Calculations with LC-ωPBE in VASP 6.6.1 gave the minimum direct gaps of 12 crystals of three elements, which are listed in the table. Before these calculations, all structures were relaxed with HSE06. Unlike the other columns, the mean atomic mass came directly from the formula of each crystal.

```
crystal	structure	mean atomic mass (u)	minimum direct gap (eV)
Ag2GeS3	Cmc2_1	64.1	7.0
BaSr3O4	Pm-3m	58.0	9.3
SnPb5S6	C2/m	112.3	4.5
HgPb4Te5	C2/m	166.7	5.2
Si3Ge3N8	R3	29.6	10.7
Sr3CaO4	Pm-3m	45.9	10.3
SnPb5Te6	C2/m	160.0	4.6
ZnPb4Te5	C2/m	153.2	5.4
SrSnO3	Imma	50.9	9.0
SnPb5Se6	C2/m	135.7	4.3
MgSiO3	Cmcm	20.1	13.2
Ca2GeO4	I4/mmm	31.0	11.3
```

MgSiO3 came out with the largest minimum direct gap (13.2 eV), while SnPb5Se6 had the smallest (4.3 eV). A higher mean atomic mass tended to go with a smaller minimum direct gap in this table.

HgPb4Te5 and SnPb5Se6 did not fit this. The mean atomic mass of HgPb4Te5 was higher (166.7 u against 135.7 u), but its minimum direct gap, 5.2 eV, was larger than the 4.3 eV of SnPb5Se6. The 5 crystals that contain lead averaged 4.8 eV in minimum direct gap, while all other crystals averaged 10.1 eV.